### Calculated band gap, volume per atom and density of states near the Fermi level of crystals that contain hafnium

The table below gives the band gap, volume per atom and density of states near the Fermi level of 9 crystals that contain hafnium. All values were obtained from TPSS calculations carried out in VASP.

| crystal | band gap (eV) | volume per atom (Å³) | DOS within 0.2 eV of the Fermi level (states/eV per atom) |
|---|---|---|---|
| Zr2HfN3 (P-3m1) | 0.00 | 11.94 | 0.31 |
| HfB2 (P6/mmm) | 0.00 | 9.82 | 0.10 |
| Hf2Cd (I4/mmm) | 0.00 | 21.34 | 0.66 |
| ZrHf2CN (R3m) | 0.00 | 14.68 | 0.72 |
| ZrHfNb2N4 (P3m1) | 0.00 | 11.39 | 0.29 |
| HfTaC2 (R-3m) | 0.00 | 11.79 | 0.23 |
| Hf3Pt (Pm-3n) | 0.00 | 19.30 | 1.11 |
| HfV2 (cubic Laves) | 0.00 | 15.85 | 2.21 |
| ZrHf2AsC (R3m) | 0.00 | 17.69 | 0.53 |

Of the crystals considered, Hf2Cd has the largest volume per atom, at 21.34 Å³, whereas HfB2, at 9.82 Å³, has the smallest. The volume per atom and the density of states near the Fermi level broadly increase together across the table. The comparison of Hf2Cd with HfV2 runs counter to this trend. Although Hf2Cd has the larger volume per atom of the two (21.34 Å³ against 15.85 Å³), its density of states near the Fermi level is lower (0.66 states/eV per atom against 2.21 states/eV per atom). ZrHf2AsC also departs from the trend when compared with ZrHf2CN, as it combines a larger volume per atom (17.69 Å³ versus 14.68 Å³) with a lower density of states near the Fermi level (0.53 states/eV per atom versus 0.72 states/eV per atom).